### Computed density of states near the Fermi level and outward shift of the neighbours across tin vacancies

For 14 tin vacancies I computed the density of states near the Fermi level and outward shift of the neighbours with PBE in VASP, and the results are collected in the table below.

| crystal | crystal structure | defect | DOS within 0.4 eV of the Fermi level (states/eV per atom) | mean outward shift of neighbours (Å) |
|---|---|---|---|---|
| Nb3Sn | Pm-3n | Sn vacancy, cell of 31 atoms | 1.207 | 0.0 |
| Ti2SnC | P6_3/mmc | Sn vacancy, cell of 31 atoms | 0.560 | 0.0 |
| Mg6HgSn | P4/mmm | Sn vacancy, cell of 31 atoms | 0.396 | 0.0 |
| ZnSnBi2 | R3m | Sn vacancy, cell of 27 atoms | 0.375 | −0.7 |
| Sn | diamond | Sn vacancy, cell of 31 atoms | 0.351 | −0.6 |
| CdPt2Sn | P-6m2 | Sn vacancy, cell of 31 atoms | 0.349 | 0.0 |
| KAu4Sn2 | I4/mcm | Sn vacancy, cell of 27 atoms | 0.340 | 0.0 |
| Li4Cd2SnPb | R-3m | Sn vacancy, cell of 31 atoms | 0.316 | −0.1 |
| SiGe4Sn3 | P3m1 | Sn vacancy (site 3 of 3), cell of 31 atoms | 0.270 | −0.4 |
| Li4Mg2SnPb | R-3m | Sn vacancy, cell of 31 atoms | 0.259 | 0.0 |
| Si2Ge3Sn | P3m1 | Sn vacancy, cell of 23 atoms | 0.256 | −0.4 |
| Si2GeSnC2 | P3m1 | Sn vacancy, cell of 23 atoms | 0.253 | 0.0 |
| Li5Sn2 | R-3m | Sn vacancy, cell of 27 atoms | 0.247 | 0.0 |
| Si3GeSn2 | Imm2 | Sn vacancy (next to 2 Si and 2 Sn), cell of 29 atoms | 0.158 | −0.4 |

There is no obvious connection between the outward shift of the neighbours and the density of states near the Fermi level across these crystals.